Shown below are 10 crystals that contain barium with their volume per atom and density. All values were calculated with MACE-MPA-0 using MACE 0.3.16.

| crystal | volume per atom (Å³) | density (g/cm³) |
|---|---|---|
| Ba3Al2Si2 (Immm) | 31.343 | 4.0 |
| Ba4Se3S5 (P1) | 32.144 | 4.1 |
| BaLaBiCl8 (C2) | 27.100 | 4.3 |
| BaMnF4 (Cmc2_1) | 17.102 | 4.3 |
| Ba2ZrTiO6 (Amm2) | 14.611 | 5.8 |
| Ba3ZrTi2O9 (P4mm) | 14.006 | 5.9 |
| Ba3CaPd2O6 (C2) | 17.094 | 6.2 |
| BaCoCuAs2 (I-4m2) | 20.911 | 6.5 |
| BaHfTiSnO6 (F-43m) | 13.617 | 7.1 |
| Ba2NiWO6 (Fm-3m) | 13.805 | 7.4 |

Crystals with a higher density tend to have a smaller volume per atom. BaCoCuAs2 and Ba2ZrTiO6 go against this tendency. The density of BaCoCuAs2 is higher (6.5 g/cm³ against 5.8 g/cm³), while its volume per atom is larger: 20.911 Å³ against 14.611 Å³. Despite a larger volume per atom, BaCoCuAs2 has the greater density, since its atoms are heavier on average (82 u against 51 u for Ba2ZrTiO6). With density defined as mean atomic mass over volume per atom, the mass difference settles the comparison. Of the crystals listed, 5 contain oxygen. Their mean density is 6.5 g/cm³, while that of the others is 4.6 g/cm³.